Table of ionisation energy, electron affinity and minimum direct gap for films with (110) faces

This page lists the ionisation energy, electron affinity and minimum direct gap of 7 films with (110) faces. I calculated all values with rSCAN in VASP 6.6.1. The crystal structures were relaxed with r2SCAN before these calculations.

| crystal | crystal structure | film | ionisation energy (eV) | electron affinity (eV) | minimum direct gap (eV) |
|---|---|---|---|---|---|
| KCl(110) | rock salt | 11.0 Å | 6.10 | 1.05 | 5.1 |
| BeSe(110) | zinc blende | 9.2 Å | 6.31 | 3.60 | 3.4 |
| MgSe(110) | zinc blende | 10.5 Å | 6.43 | 3.19 | 3.3 |
| CdO(110) | zinc blende | 5.4 Å | 5.74 | 4.73 | 1.0 |
| Si(110) | Ia-3 | 9.3 Å, H-capped | 4.72 | 3.96 | 0.8 |
| Mg2Ge(110) | antifluorite | 9.0 Å | 4.01 | 3.48 | 0.5 |
| Al4CO4(110) | Cmc2_1 | 9.6 Å | 4.21 | 3.93 | 0.3 |

Of all entries, MgSe(110) has the highest ionisation energy, at 6.43 eV, and Mg2Ge(110) has the lowest, at 4.01 eV. Where the minimum direct gap is larger, the ionisation energy is usually higher too. One case against the trend: for KCl(110) the minimum direct gap is 5.1 eV and the ionisation energy is 6.10 eV, for MgSe(110) the minimum direct gap is 3.3 eV and the ionisation energy is 6.43 eV. The larger minimum direct gap here comes with the lower ionisation energy.